**Reading a table of crystals that contain oxygen: maximum atomic spin moment and density**

Consider the following 18 crystals that contain oxygen. Their maximum atomic spin moment and density were calculated using VASP at the PBEsol level, and the results are given in the table.

```
crystal,structure,max. spin moment of an atom (μB),density (g/cm³)
GdLuO3,P3m1,6.8,9.7
GdTaO4,P2/c,6.8,8.9
MnBiO3,R3c,3.6,8.6
Dy2TaNbO8,P2,4.8,8.3
TaVO4,P-42_1m,1.7,7.5
Gd2SO2,P-3m1,6.8,7.5
BaEuSn2O6,P4/mmm,6.6,7.4
EuHfCl2O2,P4mm,6.5,7.2
Nb2VWO8,Pmmm,1.7,6.8
SrCaHfRuO6,I-4,1.4,6.8
AlRuSb2O6,C2/m,0.5,6.7
Li4NiRu3O8,R-3m,1.5,6.0
Zn2CuO3,I-4m2,0.5,5.8
MgFe3O4,Pm-3m,3.6,5.6
KYCo2O6,P4/mmm,1.4,5.5
LaMgTiO4,I4mm,0.9,5.4
MgNiO2,P-6m2,0.4,4.6
VMnS2O2,Pm,2.7,4.4
```

At one end of the range of densities stands GdLuO3, with 9.7 g/cm³. At the other end is VMnS2O2, with 4.4 g/cm³. As a general tendency, where the maximum atomic spin moment is larger, the density is higher too.

This does not hold for every pair. Although the maximum atomic spin moment of VMnS2O2 (2.7 μB) is larger than that of AlRuSb2O6 (0.5 μB), the density of VMnS2O2 is lower: 4.4 g/cm³ against 6.7 g/cm³. Comparing MgFe3O4 with SrCaHfRuO6 gives another exception. Although MgFe3O4 has the larger maximum atomic spin moment, at 3.6 μB against 1.4 μB, its density of 5.6 g/cm³ is lower than the 6.8 g/cm³ found for SrCaHfRuO6. Taking the 3 crystals that contain gadolinium on their own, we find a mean density of 8.7 g/cm³. For the remainder the mean is 6.4 g/cm³.